This table collects 12 crystals with the fluorite structure. Their lattice parameter a and density were calculated with VASP at the PBE level. Mean atomic masses are taken from the formulas and are not part of the calculated output.

| crystal | mean atomic mass (u) | a (Å) | density (g/cm³) |
|---|---|---|---|
| CaRe2 | 137 | 6.244 | 11.26 |
| HfB2 | 67 | 5.437 | 8.27 |
| WSi2 | 80 | 5.886 | 7.82 |
| CuI2 | 106 | 7.164 | 5.73 |
| GaB2 | 30 | 5.098 | 4.58 |
| ZrB2 | 38 | 5.482 | 4.55 |
| CsIn2 | 121 | 8.496 | 3.93 |
| TiB2 | 23 | 5.095 | 3.49 |
| RbBr2 | 82 | 8.057 | 3.12 |
| SiF2 | 22 | 5.435 | 2.73 |
| MgC2 | 16 | 5.099 | 2.42 |
| BeH2 | 4 | 3.950 | 1.19 |

- The largest lattice parameter a in this set belongs to CsIn2 (8.496 Å). The smallest belongs to BeH2 (3.950 Å).
- Looking at lattice parameter a and mean atomic mass side by side, most crystals with a larger lattice parameter a also show a higher mean atomic mass.
- An example that goes the other way: the lattice parameter a of RbBr2 (8.057 Å) is larger than that of CaRe2 (6.244 Å), and still RbBr2 has a lower mean atomic mass, 82 u compared with 137 u.
- Take TiB2 5.095 Å, ZrB2 5.482 Å, HfB2 5.437 Å: a single element moves down its group, and the lattice parameter a does not follow a steady trend along the way.